The table lists the volume per atom and density of 10 crystals of space group C2/m, calculated with SevenNet-l3i5 in SevenNet. The mean atomic mass was obtained from the formula of each crystal, not calculated.

```json
[
  {"crystal": "NaLi3C2O6", "volume per atom (Å³)": 10.946, "density (g/cm³)": 2.1, "mean atomic mass (u)": 13.65},
  {"crystal": "Zn2As2O7", "volume per atom (Å³)": 12.473, "density (g/cm³)": 4.8, "mean atomic mass (u)": 35.69},
  {"crystal": "CuCrO2", "volume per atom (Å³)": 11.480, "density (g/cm³)": 5.3, "mean atomic mass (u)": 36.88},
  {"crystal": "Sr3CdFe2O6", "volume per atom (Å³)": 14.821, "density (g/cm³)": 5.4, "mean atomic mass (u)": 48.58},
  {"crystal": "CaZrCo4Si4", "volume per atom (Å³)": 14.176, "density (g/cm³)": 5.6, "mean atomic mass (u)": 47.94},
  {"crystal": "Y2ScInN4", "volume per atom (Å³)": 13.514, "density (g/cm³)": 6.0, "mean atomic mass (u)": 49.20},
  {"crystal": "CrAsP", "volume per atom (Å³)": 14.120, "density (g/cm³)": 6.2, "mean atomic mass (u)": 52.63},
  {"crystal": "CrWSi4", "volume per atom (Å³)": 13.010, "density (g/cm³)": 7.4, "mean atomic mass (u)": 58.03},
  {"crystal": "Co5Rh", "volume per atom (Å³)": 11.429, "density (g/cm³)": 9.6, "mean atomic mass (u)": 66.26},
  {"crystal": "HfTa2C3", "volume per atom (Å³)": 11.637, "density (g/cm³)": 13.7, "mean atomic mass (u)": 96.07}
]
```

The table shows no clear relation between mean atomic mass and volume per atom. The largest volume per atom in the table belongs to Sr3CdFe2O6 (14.821 Å³), the smallest volume per atom to NaLi3C2O6 (10.946 Å³).